### Calculated maximum atomic spin moment and gap between filled and empty levels of point defects in crystals that contain magnesium

The 8 point defects in crystals that contain magnesium considered here were each calculated with HSE06@PBE, using GPAW, and their maximum atomic spin moment and gap between filled and empty levels are collected in the table. The calculations were performed on structures that had been relaxed with r2SCAN beforehand.

```
crystal,crystal structure,defect,max. spin moment of an atom (μB),gap between filled and empty levels (eV)
SrMg2N2,P4mm,"Si-doped, cell of 40 atoms",0.163,0.766
Na2MgSe2,Ibam,"As-doped, cell of 30 atoms",0.252,0.987
MgCdSeS,Pmm2,"As-doped, cell of 32 atoms",0.227,0.995
MgZn2CdO4,Pm,6.25% N,0.232,1.800
Mg2Hf3O8,P6_3mc,"Hf vacancy, cell of 25 atoms",0.389,2.042
RbMgBO3,P6_3/mmc,"Ge-doped, cell of 36 atoms",0.194,2.089
CaMgF4,I4_1md,"Au-doped, cell of 24 atoms",0.647,2.608
Mg3CdF8,C2/m,6.25% O,0.517,3.757
```

The largest gap between filled and empty levels in the table belongs to Mg3CdF8 with 6.25% O, with 3.757 eV. At the other end of the range lies Si-doped SrMg2N2, with 0.766 eV. A positive relation between maximum atomic spin moment and gap between filled and empty levels is apparent. Crystals whose maximum atomic spin moment is larger generally have a larger gap between filled and empty levels, though not in every case. As-doped Na2MgSe2 and Ge-doped RbMgBO3 go against this tendency. As-doped Na2MgSe2 has the larger maximum atomic spin moment of the two (0.252 μB against 0.194 μB). Yet its gap between filled and empty levels is smaller: 0.987 eV against 2.089 eV.